### Summary of volume per atom, Fermi velocity and density of states near the Fermi level for crystals that contain tantalum

The table below lists the volume per atom, Fermi velocity and density of states near the Fermi level of 8 crystals that contain tantalum, calculated at the r2SCAN-L level with VASP. The mean atomic mass column comes from the formula alone and involves no calculation.

| crystal | structure | mean atomic mass (u) | volume per atom (Å³) | mean Fermi velocity (×10⁵ m/s) | DOS within 0.2 eV of the Fermi level (states/eV per atom) |
|---|---|---|---|---|---|
| TiTaCN | Pmm2 | 63.71 | 10.835 | 2.56 | 0.739 |
| TaVC2 | R-3m | 63.98 | 10.166 | 4.65 | 0.429 |
| TaC | rock salt | 96.48 | 11.202 | 9.43 | 0.317 |
| HfTaCN | R3m | 96.36 | 11.475 | 7.47 | 0.303 |
| TaGe | rock salt | 126.79 | 18.068 | 5.82 | 0.623 |
| Ta2SiGe | Cmmm | 115.65 | 16.307 | 7.37 | 0.422 |
| TaNbCN | Pmm2 | 74.97 | 11.235 | 3.58 | 0.565 |
| TaNbCN | R3m | 74.97 | 11.118 | 7.61 | 0.287 |

The highest density of states near the Fermi level belongs to TiTaCN (0.739 states/eV per atom) and the lowest to TaNbCN (R3m) (0.287 states/eV per atom). On the whole, crystals with a higher density of states near the Fermi level have a lower Fermi velocity. TaC and HfTaCN are an exception: the density of states near the Fermi level of TaC is higher (0.317 states/eV per atom against 0.303 states/eV per atom), but its Fermi velocity of 9.43 ×10⁵ m/s is higher than that of HfTaCN (7.47 ×10⁵ m/s). The calculations do not indicate which of these crystals can be made. Some have so far been described only on paper.